Each row gives electron affinity, minimum direct gap and ionisation energy for one of 11 films with (010) faces. The values come from PBEsol calculations in VASP.

| crystal | crystal structure | film | electron affinity (eV) | minimum direct gap (eV) | ionisation energy (eV) |
|---|---|---|---|---|---|
| SnO2(010) | Pbca | 14.5 Å | 6.7 | 1.544 | 8.2 |
| ZnCdSnO4(010) | – | 10 Å, Zn at the surface | 5.7 | 1.027 | 6.8 |
| AlInP2(010) | Pmc2_1 | 6.9 Å | 3.9 | 1.852 | 5.5 |
| Ge3Sn(010) | P2_1/m | 4.1 Å, H-capped | 2.9 | 2.765 | 5.3 |
| AlGa2In2P5(010) | Imm2 | 6.0 Å | 5.0 | 0.648 | 5.2 |
| Mg3Cd2O5(010) | Immm | 8.9 Å | 3.5 | 1.679 | 5.1 |
| NaLiSb2Se4(010) | Cm | 5.7 Å | 4.4 | 0.557 | 4.9 |
| Ga2In3As2P3(010) | Imm2 | 8.2 Å | 4.1 | 0.906 | 4.9 |
| Ru2Te3Se(010) | – | 13 Å, Se at the surface | 4.7 | 0.473 | 4.9 |
| CdCu2SnO4(010) | C2/m | 6.5 Å | 4.7 | 0.163 | 4.8 |
| SrCaCd4Sb4(010) | C2/m | 9.4 Å | 3.3 | 0.703 | 4.0 |

A higher ionisation energy tends to go with a larger minimum direct gap. This is a tendency, not a strict rule. The tendency does not hold for SnO2(010) and Ge3Sn(010). Here SnO2(010) has the higher ionisation energy, 8.2 eV against 5.3 eV, but a smaller minimum direct gap, 1.544 eV against 2.765 eV. Ge3Sn(010) and CdCu2SnO4(010) mark the two ends of the minimum direct gap range. The value is 2.765 eV for Ge3Sn(010) and 0.163 eV for CdCu2SnO4(010).